The Young's modulus and longitudinal speed of sound given here for 11 crystals that contain silicon come from PBEsol calculations in VASP.

| crystal | structure | Young's modulus (GPa) | longitudinal speed of sound (km/s) |
|---|---|---|---|
| Cs2SiF6 | Fm-3m | 19 | 2.714 |
| SrCd2Si2 | I4/mmm | 73 | 4.211 |
| Ag2SiO3 | Cmcm | 62 | 4.258 |
| Si2Ge3Sn | Cm | 114 | 5.324 |
| Li2ZnSiS4 | I-4 | 55 | 5.444 |
| TaPdSi | P-62m | 273 | 5.551 |
| NiSi | P4/mmm | 77 | 5.944 |
| SiGe | P6_3mc | 139 | 6.325 |
| W2Si3Ge | P4mm | 433 | 6.656 |
| CuSi2P3 | Imm2 | 143 | 7.348 |
| TiSiO4 | Pmn2_1 | 370 | 10.231 |

The Young's modulus mostly follows the longitudinal speed of sound, being higher in crystals whose longitudinal speed of sound is higher. The tendency fails for Li2ZnSiS4 compared with SrCd2Si2: longitudinal speed of sound 5.444 km/s against 4.211 km/s, yet Young's modulus 55 GPa against 73 GPa, so its Young's modulus is lower despite its higher longitudinal speed of sound. Li2ZnSiS4 and TaPdSi have nearly the same longitudinal speed of sound (5.444 km/s and 5.551 km/s) but clearly different Young's modulus (55 GPa and 273 GPa).